How crystals that contain oxygen compare in volume per atom and formation energy

Each of the 11 crystals that contain oxygen in this table has its volume per atom and formation energy from a MACE-MPA-0+D3(BJ) calculation run in MACE.

```
crystal,volume per atom (Å³),formation energy (eV/atom)
BaHgO2 (R-3m),24.18,-1.77
Li2SnS2O (P1),17.84,-1.30
Cs2ZnS2O6 (R-3m),17.16,-1.75
MgCdSn2O4 (Pm),16.25,-1.63
NbAsO4 (Pmn2_1),15.11,-2.01
Ba4Zr3HfO12 (Im-3m),15.04,-3.51
La2YAlO6 (P3m1),13.66,-3.28
Sc2AlAg3O6 (C2/m),12.90,-2.31
CaLiGeHO4 (P2_1),11.54,-2.29
ZrSiO4 (P2_1/c),10.18,-3.10
AlGaO3 (Cm),10.09,-2.65
```

Of all the crystals listed, Li2SnS2O has the highest formation energy (-1.30 eV/atom) and Ba4Zr3HfO12 the lowest formation energy (-3.51 eV/atom). Sorting the table by formation energy reveals a broad trend: crystals with a higher formation energy mostly have a larger volume per atom too. One pair that goes against it is CaLiGeHO4 and Ba4Zr3HfO12. Although CaLiGeHO4 has the higher formation energy, -2.29 eV/atom compared with -3.51 eV/atom, its volume per atom of 11.54 Å³ is smaller than the 15.04 Å³ of Ba4Zr3HfO12. The formation energy of BaHgO2 is -1.77 eV/atom, almost that of Cs2ZnS2O6, -1.75 eV/atom. Their volumes per atom, 24.18 Å³ and 17.16 Å³, are clearly apart.